Here we look at 11 sheets that contain selenium. Their ionisation energy and electron affinity, given in the table, come from calculations with LDA carried out in GPAW. Before these calculations, the structures were relaxed with PBE+D3(BJ), a different method.

```
crystal            form  ionisation energy (eV)  electron affinity (eV)
TiSeS          2 layers                     6.4                    6.16
SnSe2          3 layers                     6.1                    5.59
ZrSn2Se6   single layer                     5.9                    5.79
ZrHfSe2S2  single layer                     5.9                    5.47
WMoSe2S2   single layer                     5.7                    4.00
ZrHf2Se6   single layer                     5.7                    5.34
GaIn3Se4       2 layers                     5.6                    4.66
TiPtSnSe6  single layer                     5.5                    5.08
WMoSe4         2 layers                     5.3                    4.15
MoTeSe     single layer                     5.2                    4.05
MoSe2          4 layers                     5.2                    4.39
```

- The electron affinity ranges from 4.00 eV for WMoSe2S2 up to 6.16 eV for TiSeS.
- Broadly speaking, the crystals with a larger electron affinity are also those with a higher ionisation energy, though the link is a tendency rather than a rule.
- A case that runs against it is MoSe2, whose electron affinity of 4.39 eV exceeds the 4.00 eV of WMoSe2S2, while its ionisation energy of 5.2 eV is lower than the value for WMoSe2S2, 5.7 eV.
- Among the crystals, 4 contain molybdenum. Their mean electron affinity is 4.15 eV, against 5.44 eV for the others.